# Computed lattice parameter a and density for a set of crystals of the Cu3Au type

In this example we consider 10 crystals of the Cu3Au type. For each of them the lattice parameter a and density were calculated at the RPBE level using VASP, and the results are collected in the following table. With RPBE, calculated volumes are usually a little larger than measured ones, which makes the densities slightly too low.

```
crystal   a (Å)  density (g/cm³)
FeNi3    3.5819              8.4
AlNi3    3.5993              7.2
Cu3Au    3.8241             11.5
Os3Ge    3.8962             18.1
Al3Pd    3.9881              4.9
ScAl3    4.1362              3.0
Ga3Se    4.4788              5.3
In3As    4.7288              6.6
GdIn3    4.7354              7.8
SrBi3    5.1404              8.7
```

In this table, lattice parameter a and density show no clear relation to each other. Of the crystals in the table, SrBi3 has the largest lattice parameter a, 5.1404 Å, and FeNi3 has the smallest, 3.5819 Å.